The table below lists band gap and layer spacing for 6 sheets that contain lead, all calculated at the r2SCAN+D3(BJ) level with VASP.

| crystal | form | band gap (eV) | layer spacing (Å) |
|---|---|---|---|
| CdPbTe2 | 2 layers | 1.03 | 8.606 |
| PbI2 | parallel, I over I | 2.84 | 7.929 |
| SnPbI6 | 2 layers | 1.07 | 6.729 |
| ZrPbBr6 | 3 layers | 2.97 | 6.310 |
| PbO | 2 layers | 2.83 | 5.997 |
| PbF4 | 2 layers | 3.03 | 3.937 |

At 3.03 eV, the band gap of PbF4 is the largest in the set, while CdPbTe2 comes lowest with 1.03 eV. With some exceptions, the crystals whose band gap is larger show a smaller layer spacing. For PbI2 and SnPbI6, things go the other way: PbI2 leads in band gap with 2.84 eV against 1.07 eV, but its layer spacing is larger, at 7.929 Å compared with 6.729 Å. The band gap of PbI2 (2.84 eV) is close to that of PbO (2.83 eV), but the layer spacing is not: 7.929 Å compared with 5.997 Å.